Calculated with SevenNet-l3i5 in SevenNet 0.13.0: mean nearest-neighbour distance and density of 16 crystals of space group Cmmm.

| crystal | mean nearest-neighbour distance (Å) | density (g/cm³) |
|---|---|---|
| W5Mo | 2.752 | 17.4 |
| Pd2Pt | 2.770 | 14.6 |
| Hf4CN3 | 2.276 | 13.4 |
| Co3Ir | 2.534 | 13.1 |
| URuB4 | 1.983 | 10.4 |
| Mn3Zn4Pt | 2.650 | 9.3 |
| NbMo | 2.786 | 9.2 |
| Ba3Ti2SnO9 | 2.178 | 6.3 |
| ZrHfSi2O8 | 1.864 | 6.0 |
| Ti2VWO8 | 1.965 | 5.7 |
| Sn3Se2S | 2.961 | 5.6 |
| CaHgF4 | 2.288 | 5.1 |
| Ba3LaSi8 | 2.710 | 4.4 |
| Mg3ZnF8 | 2.018 | 3.5 |
| Ca2OF2 | 2.317 | 3.0 |
| Na6BrCl5 | 2.838 | 2.3 |

Of all entries, W5Mo shows the highest density (17.4 g/cm³) and Na6BrCl5 the lowest (2.3 g/cm³). Sorting by mean nearest-neighbour distance does not bring out any clear order in density. Nearly equal mean nearest-neighbour distance (2.276 Å for Hf4CN3, 2.288 Å for CaHgF4) comes here with clearly different density, 13.4 g/cm³ against 5.1 g/cm³. Averaged over the 3 crystals that contain fluorine, the density comes to 3.9 g/cm³. Over the others it comes to 9.1 g/cm³.